Below you will find 6 crystals of space group P2_1/c that contain sulfur with their volume per atom, minimum direct gap and density, all of them computed with r2SCAN+rVV10 in the unnamed plane-wave code.

| crystal | volume per atom (Å³) | minimum direct gap (eV) | density (g/cm³) |
|---|---|---|---|
| SiS2 | 22.87 | 3.57 | 2.23 |
| BaSnS2 | 28.80 | 2.15 | 4.61 |
| OsAsS | 16.27 | 1.60 | 10.11 |
| RuAsS | 16.11 | 1.37 | 7.15 |
| FeAsS | 14.09 | 1.02 | 6.40 |
| PdSeS | 20.55 | 0.93 | 5.86 |

There is a general tendency for the density to fall as the volume per atom rises, though not in every case. Compare OsAsS and FeAsS: the volume per atom is larger for OsAsS (16.27 Å³, against 14.09 Å³), but the density is higher (10.11 g/cm³, against 6.40 g/cm³). The mean atomic mass explains why OsAsS comes out denser than FeAsS despite its larger volume per atom. Its atoms weigh 99 u on average, while those of FeAsS weigh 54 u.